# Crystals that contain manganese: calculated degree of spin polarisation near the Fermi level, net spin moment per atom, density of states near the Fermi level and density

The table below lists the degree of spin polarisation near the Fermi level, net spin moment per atom, density of states near the Fermi level and density of 12 crystals that contain manganese, as calculated with PBE in VASP 6.6.1.

```
crystal      structure  degree of spin polarisation (%)  net moment per atom (μB)  DOS within 0.2 eV of the Fermi level (states/eV per atom)  density (g/cm³)
Mn2SiGe           P2_1                               41                     0.506                                                       0.70            7.138
MnSb4             C2/m                               22                     0.513                                                       0.56            6.516
Mn2ZnAl4Ni        Pmmm                                3                     0.558                                                       0.42            5.315
RbMnCuN2         P-4m2                               87                     0.600                                                       0.40            4.604
MnIn2FeO6           R3                               96                     0.700                                                       0.57            6.363
MnRu2Si        Heusler                               95                     0.753                                                       0.59            9.204
SrMnPb2         I4/mmm                               15                     0.931                                                       0.80            7.621
MnCuTe2          P-3m1                               29                     1.003                                                       0.46            7.019
Mn3Co3Ni4         P4mm                                9                     1.154                                                       1.36            8.719
MnFe4Co2Ni3       P4mm                               13                     1.457                                                       1.05            8.542
MnFeCo3Pt3        P4mm                               42                     1.512                                                       0.99           13.702
Cs2Mn3SeN2      P6/mmm                               48                     1.716                                                       0.48            3.391
```

In general, crystals with a higher density of states near the Fermi level also have a higher density, although the relation is not strict. One exception is MnIn2FeO6, compared with MnCuTe2. Although the density of states near the Fermi level of MnIn2FeO6 is higher (0.57 states/eV per atom against 0.46 states/eV per atom), its density (6.363 g/cm³) is lower than that of MnCuTe2 (7.019 g/cm³). The highest density of states near the Fermi level in the table belongs to Mn3Co3Ni4 (1.36 states/eV per atom). The lowest belongs to RbMnCuN2 (0.40 states/eV per atom). For the 3 crystals in the table that contain cobalt, the mean density of states near the Fermi level amounts to 1.13 states/eV per atom. The remaining crystals average 0.55 states/eV per atom.